Crystals of space group P4mm: computed lattice parameter a and shear modulus

For 7 crystals of space group P4mm, lattice parameter a and shear modulus were calculated with LDA in CP2K 2026.2. The table sums up what came out.

| crystal | a (Å) | shear modulus (GPa) |
|---|---|---|
| Rb2Ca2SbAs | 5.140 | 11.4 |
| Zn4Te3Se | 4.142 | 15.6 |
| ZnPbO2 | 3.917 | 17.4 |
| CdSnTeSe | 4.147 | 18.4 |
| Ni4Te3Se | 3.592 | 27.5 |
| CuPbO2 | 3.824 | 30.0 |
| PbTiO3 | 3.849 | 58.8 |

In most cases a higher shear modulus goes along with a smaller lattice parameter a. PbTiO3 and Ni4Te3Se are a case where it does not hold. PbTiO3 has 58.8 GPa for shear modulus and Ni4Te3Se has 27.5 GPa, yet the lattice parameter a of PbTiO3 is larger, at 3.849 Å against 3.592 Å.

For shear modulus, the mean is 35.4 GPa across the 3 crystals that contain lead and 18.2 GPa across the others. Of all the crystals listed, PbTiO3 has the highest shear modulus (58.8 GPa) and Rb2Ca2SbAs the lowest (11.4 GPa).